# The formation energy, basal-plane lattice thermal conductivity at 300 K and mean nearest-neighbour distance of crystals of space group I-4

We have now completed r2SCAN calculations in VASP 6.6.1 for 6 crystals of space group I-4, and the table below gives the resulting formation energy, basal-plane lattice thermal conductivity at 300 K and mean nearest-neighbour distance for each of them.

| crystal | formation energy (eV/atom) | basal-plane lattice thermal conductivity at 300 K (W/(m K)) | mean nearest-neighbour distance (Å) |
|---|---|---|---|
| AlAsS4 | −0.54 | 6 | 2.195 |
| GaAsS4 | −0.36 | 5 | 2.198 |
| InAsS4 | −0.33 | 2 | 2.228 |
| Si9Ge | 0.00 | 56 | 2.359 |
| Si9Sn | 0.04 | 38 | 2.377 |
| Si9C | 0.05 | 85 | 2.134 |

The basal-plane lattice thermal conductivity at 300 K ranges from 2 W/(m K) for InAsS4 up to 85 W/(m K) for Si9C. As the basal-plane lattice thermal conductivity at 300 K becomes higher, the formation energy generally becomes higher as well, though a few crystals may depart from this pattern. Against this trend, AlAsS4 combines a higher basal-plane lattice thermal conductivity at 300 K than InAsS4 (6 W/(m K) versus 2 W/(m K)) with a formation energy that is lower (−0.54 eV/atom versus −0.33 eV/atom). The values AlAsS4 6 W/(m K), GaAsS4 5 W/(m K), InAsS4 2 W/(m K) show the basal-plane lattice thermal conductivity at 300 K falling with every step down the group of the one element that changes. Taking the mean basal-plane lattice thermal conductivity at 300 K separately, we obtain 4 W/(m K) for the 3 crystals that contain sulfur and 60 W/(m K) for all others.